The table below lists the band gaps of 10 crystals of three elements, calculated with optB86b-vdW+U in VASP. Structural relaxation preceded the calculations and was carried out with PBEsol. No calculation is involved in the mean atomic mass, which is obtained from the formula of each crystal.

| crystal | mean atomic mass (u) | band gap (eV) |
|---|---|---|
| TiWO4 (Pmma) | 49.3 | 0.00 |
| Fe2SeO (Cmmm) | 51.7 | 0.79 |
| BaSnO3 (cubic perovskite) | 60.8 | 0.88 |
| TaVO5 (P4/nmm) | 44.6 | 2.07 |
| TaSbO5 (Cmcm) | 54.7 | 2.31 |
| Zn5SeS4 (I-4m2) | 53.4 | 2.32 |
| BaTiO3 (Amm2) | 46.6 | 2.61 |
| ZnCr2O4 (spinel) | 33.3 | 2.80 |
| TiSe2O6 (P2_1/c) | 33.5 | 2.84 |
| MnAl2O4 (spinel) | 24.7 | 3.48 |

At 3.48 eV, MnAl2O4 has the largest band gap in the table, and TiWO4, at 0.00 eV, has the smallest. Across the table, the mean atomic mass is usually lower where the band gap is larger. Compared with TiWO4, TaSbO5 has a larger band gap (2.31 eV versus 0.00 eV) but a higher mean atomic mass (54.7 u versus 49.3 u), contrary to the general pattern.